Crystals of three elements: calculated formation energy, longitudinal speed of sound and elastic constant C44

The table below collects the formation energy, longitudinal speed of sound and elastic constant C44 of 12 crystals of three elements, all of which were calculated at the PET-OMat-S level with UPET.

\begin{tabular}{lrrrr}
\hline
crystal & structure & formation energy (eV/atom) & longitudinal speed of sound (km/s) & C44 (GPa) \\
\hline
Li3VS4 & P-43m & -1.1249 & 3.493 & 3 \\
CdZnS2 & R3m & -0.7022 & 4.561 & 21 \\
Ta2NbB2 & P4/mbm & -0.6469 & 6.110 & 169 \\
CaZn2Pd3 & P6/mmm & -0.6349 & 4.516 & 44 \\
KAsS2 & R-3m & -0.5374 & 5.175 & 27 \\
Pb5TeSe4 & R-3m & -0.5332 & 3.025 & 35 \\
Al5As3P2 & R3m & -0.5305 & 6.414 & 38 \\
TiMoSe2 & P-3m1 & -0.5121 & 5.480 & 130 \\
AgPd2Sn2 & P3m1 & -0.3692 & 3.772 & 23 \\
Mn4Co3Pt & P4/mmm & -0.1257 & 5.626 & 107 \\
AlInAs2 & P4/mmm & -0.0498 & 4.382 & 19 \\
Co2NiIr & P3m1 & 0.0503 & 5.228 & 83 \\
\hline
\end{tabular}

Across the table, the elastic constant C44 and the formation energy appear largely unrelated. Averaged over the 3 crystals that contain sulfur, the formation energy is −0.7882 eV/atom, while the other crystals average −0.3724 eV/atom. The highest formation energy in the set belongs to Co2NiIr (0.0503 eV/atom), and the lowest to Li3VS4 (−1.1249 eV/atom).